Calculated values of effective electron mass, effective hole mass and band gap for 6 crystals of space group C2 are given below. All runs used PBEsol in VASP.

| crystal | electron mass (mₑ) | hole mass (mₑ) | band gap (eV) |
|---|---|---|---|
| Zn6TeSe3S2 | 0.11 | 0.3 | 1.28 |
| ZnCd2S3 | 0.13 | 0.3 | 1.26 |
| InAlN2 | 0.16 | 0.3 | 0.97 |
| ScAl2In3N6 | 0.20 | 0.6 | 1.68 |
| LaScHf2O7 | 0.51 | 1.6 | 4.10 |
| SiGe2S6 | 0.52 | 1.0 | 1.58 |

SiGe2S6 came out with the largest effective electron mass (0.52 mₑ), while Zn6TeSe3S2 had the smallest effective electron mass (0.11 mₑ). Crystals with a larger effective electron mass mostly had a larger effective hole mass as well. SiGe2S6 and LaScHf2O7 were one exception. Although SiGe2S6 had the larger effective electron mass (0.52 mₑ, against 0.51 mₑ for LaScHf2O7), its effective hole mass of 1.0 mₑ was smaller than the 1.6 mₑ of LaScHf2O7. Similar effective electron mass did not mean similar effective hole mass here. For LaScHf2O7 and SiGe2S6 the effective electron mass was 0.51 mₑ and 0.52 mₑ, while the effective hole mass was 1.6 mₑ and 1.0 mₑ. Some of these crystals exist only on paper. Calculations of this kind gave no indication whether all of them can be made.